## A comparison of longitudinal speed of sound, Debye temperature, elastic constant C11 and maximum zone-centre phonon frequency without LO shift across crystals that contain copper

Calculations with EAM in LAMMPS provide the longitudinal speed of sound, Debye temperature, elastic constant C11 and maximum zone-centre phonon frequency without LO shift of the 12 crystals that contain copper shown in the table below.

| crystal | structure | longitudinal speed of sound (km/s) | elastic Debye temperature (K) | C11 (GPa) | max. phonon at Γ, no LO shift (cm⁻¹) |
|---|---|---|---|---|---|
| AlCu2Pt | I-4m2 | 3.999 | 258.26 | 161 | 304.18 |
| TiTaCu | P4/nmm | 3.994 | 263.83 | 120 | 243.18 |
| CuAgPt2 | P4/mmm | 4.293 | 278.24 | 264 | 215.84 |
| Co5CuAg6 | P3m1 | 4.532 | 298.41 | 206 | 275.01 |
| TiAlCu2 | P4/mmm | 4.584 | 309.85 | 130 | 300.15 |
| Ti3Cu7Mo3 | R3m | 5.229 | 369.39 | 242 | 354.96 |
| CoCu | P-3m1 | 5.000 | 377.37 | 233 | 296.13 |
| Co2Cu | CdI2 type | 5.122 | 389.14 | 261 | 267.17 |
| Co2NiCu | P4/mmm | 5.412 | 414.51 | 218 | 309.78 |
| Co3Ni4Cu | P3m1 | 5.370 | 418.14 | 280 | 310.03 |
| CoNi2Cu2 | R3m | 5.244 | 420.87 | 269 | 300.07 |
| Co2Ni2Cu | R-3m | 5.408 | 422.33 | 289 | 303.59 |

Within this set, the highest elastic constant C11 belongs to Co2Ni2Cu (289 GPa), while the lowest elastic constant C11 is found for TiTaCu (120 GPa). As a rule, though with some exceptions, the crystals with a higher Debye temperature are also those with a higher elastic constant C11.

One departure concerns Co2NiCu and CuAgPt2. With a Debye temperature of 414.51 K, Co2NiCu exceeds CuAgPt2 (278.24 K), while its elastic constant C11, at 218 GPa, is lower than that of CuAgPt2, at 264 GPa. A mean elastic constant C11 of 164 GPa is found for the 3 crystals that contain titanium, as against 242 GPa for the rest of the table.